**Computed work function and mean nearest-neighbour distance for films with (100) faces**

The table reports work function and mean nearest-neighbour distance for 10 films with (100) faces. These values were not measured but calculated, with PBEsol in the unnamed plane-wave code.

| crystal | crystal structure | film | work function (eV) | mean nearest-neighbour distance (Å) |
|---|---|---|---|---|
| Sc3In2N5(100) | C2/m | 13.8 Å | 5.116 | 2.17 |
| Al2NiPt(100) | I4/mmm | 4.1 Å | 4.853 | 2.49 |
| Cu2SiTe3(100) | Imm2 | 8.4 Å | 4.820 | 2.51 |
| FeAs2(100) | Pnnm | 13.1 Å | 4.751 | 2.29 |
| VNi2(100) | Immm | 3.7 Å | 4.621 | 2.34 |
| NbW8(100) | – | 10 Å, W at the surface | 4.426 | 2.64 |
| TiAl2(100) | Cmmm | 5.9 Å | 4.248 | 2.74 |
| InPb4Te5(100) | I4/mmm | 9.0 Å | 4.057 | 3.01 |
| Zr2WSi2(100) | P4/mbm | 10.0 Å | 3.965 | 2.57 |
| Zr2Ga(100) | I4/mcm | 6.6 Å | 3.330 | 2.73 |

In most cases, the mean nearest-neighbour distance is smaller where the work function is larger. Counter to the trend, Al2NiPt(100) shows a mean nearest-neighbour distance of 2.49 Å, which is larger than the 2.29 Å found for FeAs2(100), even though Al2NiPt(100) has the larger work function (4.853 eV against 4.751 eV). Values of the work function range from 3.330 eV for Zr2Ga(100) to 5.116 eV for Sc3In2N5(100).